### Calculated density of states near the Fermi level and work function of films with (110) faces

For 12 films with (110) faces, the density of states near the Fermi level and work function were calculated with rSCAN, using GPAW 26.7.0, and are listed below. The structures used here come from a prior relaxation with PBE.

```
crystal	crystal structure	film	DOS within 0.2 eV of the Fermi level (states/eV per atom)	work function (eV)
Ta(110)	bcc	11.7 Å	1.270	4.92
TiVGe4(110)	F222	6.5 Å	0.558	4.51
HfTaNbC3(110)	I4mm	6.8 Å	0.219	3.42
Al2Pt(110)	antifluorite	12.6 Å	0.407	4.63
LiAg(110)	CsCl type	6.7 Å	0.283	3.74
YCu(110)	–	7 Å, Y at the surface	0.820	3.37
NiSi(110)	Pmmn	8.9 Å	0.244	4.91
W2Si2GeSn(110)	–	9 Å, Sn at the surface	0.656	4.56
VAu4(110)	I4/m	9.2 Å	0.446	4.96
WMoSi4(110)	Cmme	5.9 Å	0.406	4.98
ZrNbCN(110)	P4/mmm	9.1 Å	0.387	2.99
NbC(110)	zinc blende	8.6 Å	0.336	4.08
```

Of all entries, Ta(110) has the highest density of states near the Fermi level (1.270 states/eV per atom) and HfTaNbC3(110) the lowest density of states near the Fermi level (0.219 states/eV per atom). Ordering the crystals by density of states near the Fermi level gives no recognisable order in the work function.